## Calculated density of states near the Fermi level and maximum atomic spin moment of crystals that contain selenium

The table below lists density of states near the Fermi level and maximum atomic spin moment for 6 crystals that contain selenium, all calculated at the r2SCAN+rVV10 level with the unnamed code.

| crystal | structure | DOS within 0.2 eV of the Fermi level (states/eV per atom) | max. spin moment of an atom (μB) |
|---|---|---|---|
| Ti2MnSe2S4 | P3m1 | 0.1 | 3.1 |
| PtMoSeS3 | Pm | 0.2 | 0.1 |
| Ti2VSe2S4 | P3m1 | 0.2 | 1.2 |
| Ti2CrSe2S4 | P3m1 | 0.3 | 2.5 |
| VSnSe4 | P-3m1 | 0.4 | 1.4 |
| V2TeSe2S | P3m1 | 0.5 | 1.4 |

No clear connection between maximum atomic spin moment and density of states near the Fermi level appears in these results. For the rest of the table the mean maximum atomic spin moment is 1.0 μB, whereas the 3 crystals that contain titanium average 2.3 μB.